The values in the table are the change in volume per atom and maximum gap near the Fermi level of 11 point defects in crystals that contain chlorine, each calculated with LDA in VASP 6.6.1.

```
crystal    crystal structure                                             defect  change in volume (%)  max. gap near the Fermi level (eV)
CaClF                 P4/nmm  12.5% O, +0.75% biaxial strain in the (001) plane                 -0.19                                 4.8
Li5Br2Cl3               R-3m                          I-doped, cell of 40 atoms                  1.87                                 4.5
CaLi6Cl8               Fm-3m                         Cd-doped, cell of 30 atoms                  4.99                                 3.6
K2BrCl                  R-3m                                             25% Se                  2.44                                 3.4
CsCl                    Cmmm       25% S, −3% biaxial strain in the (110) plane                  0.13                                 3.4
BaCaCl2F2               P4mm                                              25% S                  0.99                                 3.1
Cs4BrCl3                Pmmm                         Te-doped, cell of 32 atoms                  1.64                                 3.0
RbKCl2                P4/mmm                         Cu-doped, cell of 32 atoms                 -1.08                                 2.7
LiAgCl2             I4_1/amd                          K-doped, cell of 32 atoms                  2.66                                 1.5
Cs2TeCl6               Fm-3m                         Mo-doped, cell of 36 atoms                 -1.45                                 1.0
CuCl                    Pa-3                         Br-doped, cell of 32 atoms                  1.06                                 0.5
```

In this table, the maximum gap near the Fermi level and the change in volume per atom showed no clear relation to each other. Among these crystals, CaClF with 12.5% O had the largest maximum gap near the Fermi level, at 4.8 eV, and Br-doped CuCl the smallest, at 0.5 eV. The mean maximum gap near the Fermi level was 3.8 eV for the 3 crystals that contain calcium and 2.5 eV for the remainder.